Volume per atom and density across a set of crystals that contain gold

For this report, 7 crystals that contain gold were studied. Their volume per atom and density, as calculated with rSCAN in VASP, are shown in the table. Unlike the other columns, the mean atomic mass was not calculated in the runs but simply worked out from the formula.

```
crystal,structure,volume per atom (Å³),mean atomic mass (u),density (g/cm³)
HfAu,P4/nmm,19.171,187.73,16.3
La2Au2GePb,P3m1,25.505,158.60,10.3
CuAu3Sn4,P-3m1,21.784,141.16,10.8
AlGaAu2Se4,I-4,24.364,100.82,6.9
Sc3AuRh2,P-3m1,17.581,89.61,8.5
Mg4Ag3Au,Im-3m,17.773,77.22,7.2
AuSi4,Ccce,16.195,61.86,6.3
```

On the whole, the mean atomic mass tends to be higher where the volume per atom is larger. An exception is AlGaAu2Se4: its volume per atom is larger than that of HfAu (24.364 Å³ against 19.171 Å³), yet its mean atomic mass is lower (100.82 u against 187.73 u). La2Au2GePb has the largest volume per atom in the table (25.505 Å³), while the smallest volume per atom belongs to AuSi4 (16.195 Å³).